## Crystals of three elements: bulk modulus and formation energy

Each row is one of 6 crystals of three elements. The columns give bulk modulus and formation energy. Every value was calculated with MS2, using GPAW 26.7.0.

| crystal | structure | bulk modulus (GPa) | formation energy (eV/atom) |
|---|---|---|---|
| LiGaC | P6_3/mmc | 79.86 | 0.3471 |
| Al2SbAs | P-4m2 | 65.98 | -0.3810 |
| TlPbI3 | cubic perovskite | 17.55 | -0.5544 |
| LiAgS | half-Heusler | 57.93 | -0.6513 |
| RbPbI3 | cubic perovskite | 16.82 | -1.0967 |
| CsLi3S2 | P-3m1 | 8.28 | -1.1123 |

The formation energy and the bulk modulus tend to rise together. Crystals with a higher formation energy mostly have a higher bulk modulus. The trend fails for TlPbI3 and LiAgS. By formation energy, TlPbI3 is ahead: -0.5544 eV/atom against -0.6513 eV/atom. By bulk modulus, the result is lower for TlPbI3: 17.55 GPa against 57.93 GPa. At the top of the bulk modulus range is LiGaC, with 79.86 GPa. At the bottom is CsLi3S2, with 8.28 GPa.